The density of states near the Fermi level and Fermi velocity of crystals that contain sulfur

My calculations with LDA in Quantum ESPRESSO gave the density of states near the Fermi level and Fermi velocity of the 7 crystals that contain sulfur shown in the table. The crystal structures used here had already been relaxed with r2SCAN+D3(BJ). I did not calculate the mean atomic mass, since it can be worked out from the chemical formula alone.

| crystal | structure | mean atomic mass (u) | DOS within 0.2 eV of the Fermi level (states/eV per atom) | mean Fermi velocity (×10⁵ m/s) |
|---|---|---|---|---|
| RuS2 | CdI2 type | 55.1 | 1.3 | 2.31 |
| TaSeS | R3m | 97.3 | 0.8 | 2.64 |
| TiS2 | CdI2 type | 37.3 | 0.2 | 2.84 |
| TiS2 | R-3m | 37.3 | 0.2 | 2.91 |
| NbS2 | CdI2 type | 52.3 | 0.6 | 4.43 |
| GaS | P6_3/mmc | 50.9 | 0.4 | 6.57 |
| GaS | NiAs type | 50.9 | 0.3 | 7.64 |

When I compared the mean atomic mass with the density of states near the Fermi level, a higher mean atomic mass was most of the time linked to a higher density of states near the Fermi level. An example that breaks the pattern is TaSeS compared with RuS2. Its mean atomic mass (97.3 u) is higher than that of RuS2 (55.1 u), and still its density of states near the Fermi level (0.8 states/eV per atom) is lower than the 1.3 states/eV per atom of RuS2.